With optB88-vdW in CP2K 2026.2, the formation energy, density and volume per atom were calculated for 13 crystals that contain germanium. The table collects the results. Of the listed quantities, only the mean atomic mass is not a calculated result, since the formula fixes it.

| crystal | structure | mean atomic mass (u) | formation energy (eV/atom) | density (g/cm³) | volume per atom (Å³) |
|---|---|---|---|---|---|
| GePb2C | P-4m2 | 124.76 | 0.998 | 7.86 | 26.356 |
| Ge5Te2SeS2 | I4mm | 76.14 | -0.241 | 4.96 | 25.490 |
| Si3Ge7 | Cm | 59.27 | 0.017 | 4.30 | 22.893 |
| Sc2GeS4 | R3m | 41.54 | -1.652 | 3.15 | 21.869 |
| Ge3Se2S4 | P-3m1 | 56.01 | -0.248 | 4.32 | 21.510 |
| GeSn6C5 | P3m1 | 70.41 | 0.875 | 6.29 | 18.603 |
| GeSn5N8 | Pm | 55.59 | 0.230 | 5.62 | 16.422 |
| TaSiGe | Fdd2 | 93.89 | -0.126 | 9.76 | 15.970 |
| Hf5GeN8 | Pm | 76.94 | -1.601 | 8.39 | 15.234 |
| Ti2Mo2Si5Ge3 | Amm2 | 53.83 | -0.151 | 5.97 | 14.980 |
| TaWSi3Ge | Cm | 86.95 | -0.080 | 9.68 | 14.913 |
| SrGeN2 | P4/nmm | 47.07 | -0.548 | 5.36 | 14.575 |
| ZrSiGeN4 | Cm | 35.42 | -0.751 | 5.14 | 11.443 |

At the top end of the density range stands TaSiGe with 9.76 g/cm³. The bottom end is Sc2GeS4 with 3.15 g/cm³. As a tendency, mean atomic mass and density rise together. Entries with a higher mean atomic mass generally show a higher density.

One exception is Ge5Te2SeS2: its mean atomic mass is higher than that of Ti2Mo2Si5Ge3 (76.14 u against 53.83 u), yet its density is lower, at 4.96 g/cm³ against 5.97 g/cm³. Ge5Te2SeS2 is the less dense of the two even though its atoms are heavier. The reason is that they take up more room, with a volume per atom of 25.490 Å³ against 14.980 Å³ for Ti2Mo2Si5Ge3. Averaged over the 3 crystals that contain sulfur, the density is 4.14 g/cm³, against 6.84 g/cm³ for the rest. With mean atomic mass values of 76.14 u and 76.94 u, Ge5Te2SeS2 and Hf5GeN8 are almost alike in this respect. Their density, however, differs clearly, at 4.96 g/cm³ and 8.39 g/cm³.